### Calculated mean nearest-neighbour distance, density and maximum zone-centre phonon frequency without LO shift of crystals that contain silver

Calculations with SevenNet-0 in SevenNet 0.13.0 gave the mean nearest-neighbour distance, density and maximum zone-centre phonon frequency without LO shift of 13 crystals that contain silver, which are listed here. Some of these crystals exist only on paper, and calculations of this type do not tell whether all of them can be made.

| crystal | structure | mean nearest-neighbour distance (Å) | density (g/cm³) | max. phonon at Γ, no LO shift (cm⁻¹) |
|---|---|---|---|---|
| TaCo2Ag | P4/mmm | 2.65 | 12.168 | 186 |
| NiAg | CsCl type | 2.63 | 9.883 | 198 |
| NiCu2Ag | P4mm | 2.54 | 9.295 | 243 |
| LuAgO2 | R-3m | 2.13 | 8.265 | 634 |
| NiAgSn2 | P-3m1 | 2.66 | 8.186 | 181 |
| TiCo2Ag | P-6m2 | 2.57 | 8.113 | 297 |
| Tl2Ag2AsCl | Pmn2_1 | 2.68 | 7.113 | 240 |
| NaAg4P2 | R-3m | 2.67 | 6.327 | 193 |
| AlGaAg2O4 | Pc | 1.95 | 5.713 | 783 |
| NaAgO | P4/mmm | 2.21 | 5.000 | 527 |
| ZnAgAsO4 | I-4 | 1.86 | 4.752 | 770 |
| K4AgAuBiSb | Cm | 3.17 | 4.629 | 170 |
| Ca2InAgO4 | P4/mmm | 2.18 | 4.330 | 787 |

K4AgAuBiSb shows the largest mean nearest-neighbour distance, 3.17 Å, while ZnAgAsO4 shows the smallest mean nearest-neighbour distance, 1.86 Å. Across the table, the maximum zone-centre phonon frequency without LO shift generally falls as the mean nearest-neighbour distance rises. Tl2Ag2AsCl and TaCo2Ag run against this tendency: Tl2Ag2AsCl has the larger mean nearest-neighbour distance (2.68 Å against 2.65 Å), yet its maximum zone-centre phonon frequency without LO shift is higher (240 cm⁻¹ against 186 cm⁻¹).